### Mean nearest-neighbour distance and surface energy for a set of films with (110) faces

Calculated values of mean nearest-neighbour distance and surface energy are reported here for 21 films with (110) faces. All calculations used PET-OMAD-S as implemented in UPET.

\begin{tabular}{lrrrr}
\hline
crystal & crystal structure & film & mean nearest-neighbour distance (Å) & surface energy (J/m²) \\
\hline
TaWMo(110) & I4mm & 9.0 Å & 2.6532 & 3.12 \\
ZrSi(110) & Cmcm & 3.5 Å & 2.5383 & 2.40 \\
Al4RuOs(110) & C2/m & 11.8 Å & 2.5461 & 2.34 \\
ZrTiSi4(110) & F222 & 4.3 Å & 2.4477 & 1.99 \\
GaN(110) & zinc blende & 11.3 Å & 1.9134 & 1.89 \\
Al2CuRu(110) & P4/mmm & 4.3 Å & 2.5339 & 1.87 \\
V2In(110) & I4/mmm & 11.2 Å & 2.4827 & 1.75 \\
WGe2(110) & I4/mmm & 4.7 Å & 2.5923 & 1.68 \\
CuPN2(110) & I-42d & 6.2 Å & 1.7000 & 1.59 \\
AlCu(110) & P4/mmm & 7.9 Å & 2.5534 & 1.27 \\
ScAg2(110) & I4/mmm & 12.6 Å & 2.8378 & 1.20 \\
ScAlN2(110) & P4/mmm & 6.4 Å & 2.0621 & 1.19 \\
GaP(110) & zinc blende & 3.9 Å & 2.2835 & 0.73 \\
LiAg2Sn(110) & Heusler & 4.6 Å & 2.7454 & 0.68 \\
GaAs(110) & zinc blende & 6.0 Å & 2.4440 & 0.66 \\
GeS2(110) & I-42d & 13.8 Å & 2.1877 & 0.56 \\
InSb(110) & zinc blende & 11.7 Å & 2.8109 & 0.42 \\
Pb3TeSe2(110) & P2/m & 11.4 Å & 2.9220 & 0.42 \\
Cd2SeS(110) & P4/mmm & 11.1 Å & 2.6876 & 0.28 \\
CdTe(110) & zinc blende & 11.7 Å & 2.7753 & 0.26 \\
CuCl(110) & zinc blende & 9.4 Å & 2.2416 & 0.01 \\
\hline
\end{tabular}

The surface energy ranges from 0.01 J/m² for CuCl(110) to 3.12 J/m² for TaWMo(110). No clear relation between mean nearest-neighbour distance and surface energy is seen in this table. ZrTiSi4(110) and GaAs(110) have nearly the same mean nearest-neighbour distance (2.4477 Å and 2.4440 Å) but clearly different surface energies (1.99 J/m² and 0.66 J/m²).